I calculated the effective electron mass and minimum direct gap of 7 crystals of three elements with revPBE+D3(BJ) in VASP, and the table below lists the results. Before these runs, the structures were relaxed with PBE.

```
crystal   structure  electron mass (mₑ)  minimum direct gap (eV)
Rb5CuSe3      P-62m               0.267                    0.592
MgCu2O4      I4_1/a               2.432                    0.654
Rb5AuSe3      P-62m               0.285                    0.883
Rb5AgSe3      P-62m               0.288                    1.139
Rb5NaSe3      P-62m               0.289                    1.283
Sr4P2O       I4/mmm               0.301                    1.345
Zn3CdS4        P3m1               0.168                    1.630
```

In these crystals the minimum direct gap and the effective electron mass look unrelated. In Rb5CuSe3 0.592 eV, Rb5AgSe3 1.139 eV, Rb5AuSe3 0.883 eV, where only one element changes down a group, the minimum direct gap does not move in one direction. The minimum direct gap runs from 0.592 eV for Rb5CuSe3 up to 1.630 eV for Zn3CdS4.